Crystals of space group R3m that contain phosphorus: formation energy, mean nearest-neighbour distance and density

This table gives formation energy, mean nearest-neighbour distance and density for 7 crystals of space group R3m that contain phosphorus. None of these values are measured. They come from r2SCAN+rVV10 calculations carried out in VASP 6.6.1. The mean atomic mass in the table is not a result of the calculations. It follows directly from the formula.

| crystal | formation energy (eV/atom) | mean nearest-neighbour distance (Å) | density (g/cm³) | mean atomic mass (u) |
|---|---|---|---|---|
| AsPTe2Se | 0.051 | 2.750 | 5.726 | 88 |
| SnP | 0.025 | 2.538 | 4.663 | 75 |
| BSbAsP | 0.000 | 2.137 | 5.322 | 60 |
| K4CdAsP | -0.488 | 2.935 | 2.435 | 54 |
| GeP | -0.006 | 2.341 | 3.911 | 52 |
| AlGaPN | -0.533 | 2.029 | 3.817 | 35 |
| SiP | -0.169 | 2.259 | 2.394 | 30 |

Of all the crystals listed, AsPTe2Se has the highest density, at 5.726 g/cm³. The lowest value belongs to SiP, at 2.394 g/cm³. Crystals with a higher mean atomic mass mostly have a higher density as well, though this is a tendency and not a strict rule. The trend does not hold for SnP and BSbAsP. The mean atomic mass is 75 u for SnP and 60 u for BSbAsP, while the density is 4.663 g/cm³ and 5.322 g/cm³ respectively, so the density of SnP is lower. Density is mean atomic mass over volume per atom. For SnP the mean atomic mass is higher than for BSbAsP, but the volume per atom is larger too, 26.7 Å³ against 18.6 Å³, and this is what makes SnP the less dense crystal. For SiP 2.394 g/cm³, GeP 3.911 g/cm³, SnP 4.663 g/cm³, where one element moves down its group and the rest is unchanged, the density increases with each step.